Calculated mean nearest-neighbour distance and formation energy of crystals that contain niobium

The following table gives mean nearest-neighbour distance and formation energy for 9 crystals that contain niobium. These are calculated values, obtained with the unnamed code at the HSE06 level. The mean atomic mass is derived from the formula, not from the calculations.

```
crystal             mean nearest-neighbour distance (Å)  formation energy (eV/atom)  mean atomic mass (u)
NbNi2Si2 (I4/mmm)                                  2.33                      -0.649                    53
Ba2NbGaO6 (P4/mmm)                                 2.13                      -2.718                    53
Nb5MoN6 (P-31m)                                    2.20                      -0.964                    54
TaNbH2O6 (R3)                                      1.54                      -1.964                    37
TaNbN2 (Amm2)                                      2.19                      -1.240                    75
Na2TaNbO6 (R3)                                     2.00                      -2.659                    42
TiNbAl12W2 (Pmmm)                                  2.68                      -0.330                    52
K2TaNbO6 (R3m)                                     2.08                      -2.665                    45
Li2TaNbO6 (R3)                                     1.92                      -2.729                    38
```

- Of the crystals listed, TiNbAl12W2 has the highest formation energy (-0.330 eV/atom) and Li2TaNbO6 the lowest (-2.729 eV/atom).
- A larger mean nearest-neighbour distance tends to go with a higher formation energy, although not in every case.
- Compare Ba2NbGaO6 with TaNbH2O6: mean nearest-neighbour distance 2.13 Å against 1.54 Å, formation energy -2.718 eV/atom against -1.964 eV/atom. Here the larger mean nearest-neighbour distance comes with a lower formation energy, contrary to the tendency.
- For the 5 entries that contain oxygen, the mean formation energy is -2.547 eV/atom. The remaining entries have a mean of -0.796 eV/atom.